### Table of band gap, Poisson's ratio, mean nearest-neighbour distance and Young's modulus for crystals that contain iodine

Each row gives band gap, Poisson's ratio, mean nearest-neighbour distance and Young's modulus for one of 10 crystals that contain iodine. The numbers were calculated with rVV10, using the unnamed code.

| crystal | band gap (eV) | Poisson's ratio | mean nearest-neighbour distance (Å) | Young's modulus (GPa) |
|---|---|---|---|---|
| CuI2 (P4_2/nmc) | 0.000 | 0.361 | 2.5785 | 19.0 |
| H2C9S2I2N2 (P-1) | 1.357 | 0.315 | 1.4266 | 19.4 |
| SnI2 (R-3m) | 1.573 | 0.311 | 3.2336 | 19.5 |
| GeSnI4 (P2/m) | 1.591 | 0.302 | 3.1006 | 22.0 |
| CdI2 (P4_2/nmc) | 1.690 | 0.337 | 2.8455 | 16.3 |
| GePbI2Br2 (P2/m) | 1.758 | 0.296 | 2.9869 | 23.5 |
| CdGe2I6 (P-3m1) | 1.766 | 0.298 | 3.0514 | 24.0 |
| SnPb2I6 (P-3m1) | 1.781 | 0.301 | 3.2652 | 20.9 |
| PbI2 (P3m1) | 1.972 | 0.307 | 3.2796 | 20.1 |
| PbH9C3I (P2_1/m) | 2.759 | 0.295 | 1.3237 | 12.1 |

The band gap ranges from 0.000 eV for CuI2 to 2.759 eV for PbH9C3I. Where the Poisson's ratio is higher, the band gap is usually smaller. PbI2 and GePbI2Br2 go against this tendency. PbI2 has the higher Poisson's ratio (0.307 against 0.296), but its band gap is larger (1.972 eV against 1.758 eV). Another exception is CdI2 compared with SnI2. The higher Poisson's ratio belongs to CdI2, with 0.337 versus 0.311 for SnI2. The band gap of CdI2 is still larger, at 1.690 eV versus 1.573 eV for SnI2. Averaged over the 4 crystals that contain lead, the band gap is 2.067 eV. For the rest it is 1.329 eV.